Maximum zone-centre phonon frequency without LO shift and effective electron mass for a set of crystals that contain silicon

The following table gathers calculated maximum zone-centre phonon frequency without LO shift and effective electron mass for 7 crystals that contain silicon. The calculations were performed in GPAW at the WC level.

```json
[
  {"crystal": "TiSiO4 (F-43m)", "max. phonon at Γ, no LO shift (cm⁻¹)": 1070.4, "electron mass (mₑ)": 3.63},
  {"crystal": "TiSiO4 (Cmmm)", "max. phonon at Γ, no LO shift (cm⁻¹)": 848.4, "electron mass (mₑ)": 0.82},
  {"crystal": "SiC (wurtzite)", "max. phonon at Γ, no LO shift (cm⁻¹)": 824.1, "electron mass (mₑ)": 0.35},
  {"crystal": "ZrSiC2 (R3m)", "max. phonon at Γ, no LO shift (cm⁻¹)": 759.4, "electron mass (mₑ)": 0.49},
  {"crystal": "BeCdSi2As4 (I-4)", "max. phonon at Γ, no LO shift (cm⁻¹)": 478.5, "electron mass (mₑ)": 0.24},
  {"crystal": "SiGe (zinc blende)", "max. phonon at Γ, no LO shift (cm⁻¹)": 409.1, "electron mass (mₑ)": 0.27},
  {"crystal": "SiSn (zinc blende)", "max. phonon at Γ, no LO shift (cm⁻¹)": 344.4, "electron mass (mₑ)": 0.13}
]
```

The maximum zone-centre phonon frequency without LO shift ranges from 344.4 cm⁻¹ for SiSn to 1070.4 cm⁻¹ for TiSiO4 (F-43m). The effective electron mass and the maximum zone-centre phonon frequency without LO shift broadly rise together: where the one is larger, the other is usually higher as well. Compare ZrSiC2 with SiC. With 0.49 mₑ against 0.35 mₑ, ZrSiC2 has a larger effective electron mass, yet its maximum zone-centre phonon frequency without LO shift of 759.4 cm⁻¹ is lower than the 824.1 cm⁻¹ of SiC.